### Computed maximum atomic spin moment and band gap in crystals of space group R-3

For 6 crystals of space group R-3, the maximum atomic spin moment and band gap were calculated with TPSS in VASP, and the results are collected in the table. The geometries come from an earlier relaxation with PBEsol.

| crystal | max. spin moment of an atom (μB) | band gap (eV) |
|---|---|---|
| La2AlFeO6 | 0.864 | 0.00 |
| Li8VO6 | 0.951 | 0.00 |
| BaV2Ni2O8 | 1.448 | 1.43 |
| BaNi2Sb2O8 | 1.539 | 0.48 |
| BaNi2As2O8 | 1.585 | 2.11 |
| BaNi2P2O8 | 1.618 | 2.18 |

As a rule, the crystals with the larger maximum atomic spin moment are also those whose band gap is larger. BaNi2Sb2O8 and BaV2Ni2O8 go against this tendency. The maximum atomic spin moment of BaNi2Sb2O8 is larger (1.539 μB against 1.448 μB), while its band gap is smaller: 0.48 eV against 1.43 eV. The series BaNi2P2O8 1.618 μB, BaNi2As2O8 1.585 μB, BaNi2Sb2O8 1.539 μB differs only in one element, taken from successive rows of the same group. The maximum atomic spin moment falls with each step. Of the crystals in the table, BaNi2P2O8 has the largest maximum atomic spin moment at 1.618 μB, and La2AlFeO6 has the smallest, at 0.864 μB.